Below are the calculated substitution energy and maximum gap near the Fermi level of 10 chlorine-doped crystals. All values were obtained with PBEsol in the unnamed plane-wave code.

```
crystal    crystal structure                                                                 defect  substitution energy (eV)  max. gap near the Fermi level (eV)
Al4SeC2S                 I-4                                             Cl-doped, cell of 64 atoms                       0.6                               1.342
AlAgTe2                I-42d                                             Cl-doped, cell of 32 atoms                       0.6                               0.964
ZnHgS2                P6_3mc                                             Cl-doped, cell of 32 atoms                       0.6                               0.299
ZnGa2S4                  I-4                                             Cl-doped, cell of 35 atoms                       1.3                               1.792
ZnAg2SiS4                 Pc                                             Cl-doped, cell of 32 atoms                       1.5                               1.418
PtS                 P4_2/mmc   Cl-doped, −0.75% biaxial strain in the (001) plane, cell of 32 atoms                       1.7                               0.335
La2O3                   C2/m  Cl-doped, −4.5% biaxial strain in the (11-20) plane, cell of 25 atoms                       3.7                               3.110
Gd2O3                   Ia-3                                             Cl-doped, cell of 40 atoms                       3.7                               2.615
Mg2ZnCdO4             P4/mmm                                             Cl-doped, cell of 32 atoms                       3.9                               0.219
BP                  wurtzite                                             Cl-doped, cell of 72 atoms                       4.6                               0.237
```

Crystals that contain oxygen, 3 in number, average a substitution energy of 3.8 eV. The rest average 1.6 eV. Sorting by the maximum gap near the Fermi level does not bring the substitution energy into any recognizable order. Defect energies are for neutral defects, with atoms exchanged with the pure elements.